For 16 films that contain scandium we calculated minimum direct gap, electron affinity and ionisation energy with PBE, using SIESTA 5.4.2, and collected the results in the table. Structural relaxation was done beforehand, with PBEsol.

```
crystal,crystal structure,film,minimum direct gap (eV),electron affinity (eV),ionisation energy (eV)
Sc2AlN3(100),Cmc2_1,10.6 Å,1.112,1.2,2.32
Y2Sc2InN5(110),I4mm,4.7 Å,0.674,2.2,2.91
YScAlN3(11-20),P3m1,8.0 Å,0.944,2.2,2.89
ScAl2Ga3N6(10-10),P31m,4.8 Å,1.787,3.9,5.64
YSc2InN4(100),I-4m2,4.6 Å,1.076,2.2,3.29
Sc2InN3(010),Immm,4.5 Å,1.640,2.4,3.89
Sc3InN4(11-20),R-3m,6.4 Å,1.093,2.7,3.67
Sc2Tl5Bi3Te10(11-20),–,"11 Å, Sc at the surface",0.810,3.9,4.43
ScAlO3(11-20),R3c,10.1 Å,3.905,2.6,6.54
Sc3Ga2N5(110),I4/mmm,8.8 Å,0.736,2.9,3.68
Sc5InN6(100),C2/m,9.5 Å,0.895,2.6,3.12
ScAlN2(001),I4_1/amd,4.2 Å,1.183,2.4,3.53
Sc3Al2N5(100),C2/m,8.8 Å,0.955,2.7,3.69
ScGa2InO6(10-10),P-3m1,11.5 Å,2.008,4.4,6.31
ScTaO4(001),P2/c,10.2 Å,3.297,3.2,6.54
ScTlSe2(11-20),R-3m,3.9 Å,2.060,3.3,5.39
```

- For the minimum direct gap, the two ends of the table are Y2Sc2InN5(110) at 0.674 eV and ScAlO3(11-20) at 3.905 eV.
- Crystals with a larger minimum direct gap mostly have a higher ionisation energy as well.
- The tendency does not hold for Sc2AlN3(100) and Sc3Ga2N5(110). The minimum direct gap of Sc2AlN3(100) is larger, at 1.112 eV against 0.736 eV, but its ionisation energy is lower: 2.32 eV against 3.68 eV.